## Calculated mean nearest-neighbour distance and density of states near the Fermi level of crystals that contain lanthanum

We calculated the mean nearest-neighbour distance and density of states near the Fermi level of 14 crystals that contain lanthanum. The method was r2SCAN. The calculations ran in GPAW. The mean atomic mass is not a result of the calculations. It follows from the formula.

| crystal | structure | mean atomic mass (u) | mean nearest-neighbour distance (Å) | DOS within 0.2 eV of the Fermi level (states/eV per atom) |
|---|---|---|---|---|
| LaCuO3 | R-3c | 50.09 | 2.06 | 0.258 |
| La2TiRuO6 | P4/mmm | 52.28 | 2.10 | 0.260 |
| KLaTa2O6 | Fm-3m | 63.59 | 2.18 | 0.288 |
| LaH2 | fluorite | 46.98 | 2.45 | 0.301 |
| LaRhGe3 | I4mm | 91.94 | 2.59 | 0.312 |
| LaAlSe3 | cubic perovskite | 80.56 | 2.67 | 0.155 |
| LaAl4 | I4/mmm | 49.37 | 2.76 | 0.482 |
| LaAl3Ag2 | P6/mmm | 72.60 | 2.81 | 0.275 |
| LaPd2Sb2 | P4/nmm | 119.05 | 2.81 | 0.349 |
| LaAu2 | P6/mmm | 177.62 | 2.95 | 0.748 |
| Li3La | Fm-3m | 39.93 | 3.26 | 1.078 |
| LaAg | CsCl type | 123.39 | 3.31 | 0.851 |
| LaI | NiAs type | 132.91 | 3.36 | 0.471 |
| LaPb3 | Cu3Au type | 190.13 | 3.49 | 0.581 |

LaPb3 has the largest mean nearest-neighbour distance, with 3.49 Å. LaCuO3 has the smallest, with 2.06 Å. Crystals with a higher density of states near the Fermi level mostly have a larger mean nearest-neighbour distance as well. The tendency does not hold for KLaTa2O6 and LaAlSe3. The density of states near the Fermi level of KLaTa2O6 is 0.288 states/eV per atom, that of LaAlSe3 is 0.155 states/eV per atom. The mean nearest-neighbour distance of KLaTa2O6 is 2.18 Å, that of LaAlSe3 is 2.67 Å, so it is smaller for KLaTa2O6.